Data brief: distance to the site's neighbours and change in volume per atom of point defects in crystals that contain carbon

This brief covers 8 point defects in crystals that contain carbon. Their distance to the site's neighbours and change in volume per atom were calculated with r2SCAN, run in the unnamed plane-wave code.

\begin{tabular}{lrrrr}
\hline
crystal & crystal structure & defect & mean distance to neighbours (Å) & change in volume (\%) \\
\hline
Ta3Nb2VC3 & P3m1 & Sc-doped, cell of 36 atoms & 2.2601 & 0.481 \\
TiNbCN & R3m & 7.69\% Cl & 2.4797 & 2.217 \\
Al6C3N2 & R-3m & Sn-doped, cell of 44 atoms & 2.1146 & 1.325 \\
Zr2CN & R-3m & Cl-doped, cell of 28 atoms & 2.5496 & 3.361 \\
Hf2TiC3 & Cmmm & Mo-doped, cell of 24 atoms & 2.2545 & -0.329 \\
Hf3Nb2C5 & R-3m & B-doped, cell of 30 atoms & 2.3115 & 0.617 \\
Ti3WC2 & Ima2 & N-doped, cell of 24 atoms & 2.0948 & -0.776 \\
ThCN & C2/m & Ba-doped, cell of 24 atoms & 2.7068 & 3.661 \\
\hline
\end{tabular}

- Ba-doped ThCN has the largest change in volume per atom (3.661 %), while N-doped Ti3WC2 has the smallest change in volume per atom (-0.776 %).
- The distance to the site's neighbours and the change in volume per atom broadly move together: crystals with a larger distance to the site's neighbours generally have a larger change in volume per atom.
- Sc-doped Ta3Nb2VC3 and Sn-doped Al6C3N2 run against this: Sc-doped Ta3Nb2VC3 has the larger distance to the site's neighbours (2.2601 Å against 2.1146 Å), yet its change in volume per atom is smaller, 0.481 % against 1.325 %.
- The mean change in volume per atom is 2.641 % over the 4 crystals that contain nitrogen and -0.002 % over the remainder.